Calculations with revPBE in GPAW were carried out for 19 single layers, and the resulting ionisation energy and minimum direct gap are collected in the table.

\begin{tabular}{lrr}
\hline
crystal & ionisation energy (eV) & minimum direct gap (eV) \\
\hline
TiS2 & 5.79 & 0.49 \\
SnTe & 4.15 & 0.86 \\
ZrSnS4 & 6.57 & 0.89 \\
Sb2Te3 & 4.98 & 0.93 \\
WTe2 & 4.60 & 1.02 \\
WMoTe4 & 4.70 & 1.02 \\
MoTe2 & 4.80 & 1.03 \\
Sc2Te2Se & 5.30 & 1.14 \\
SnSe & 4.40 & 1.14 \\
ZrSe2 & 5.60 & 1.17 \\
ZnAl2Se4 & 4.72 & 1.20 \\
Bi2Te2Se & 5.44 & 1.21 \\
Bi2Te3 & 5.40 & 1.23 \\
MoSe2 & 5.24 & 1.39 \\
WMoSe4 & 5.13 & 1.41 \\
WSe2 & 5.01 & 1.50 \\
HfSe2 & 5.57 & 1.55 \\
WO2 & 6.25 & 1.88 \\
ZnAl2S4 & 5.12 & 1.92 \\
\hline
\end{tabular}

No consistent tendency linking minimum direct gap to ionisation energy can be made out from these data. The smallest minimum direct gap is obtained for TiS2 (0.49 eV) and the largest minimum direct gap for ZnAl2S4 (1.92 eV).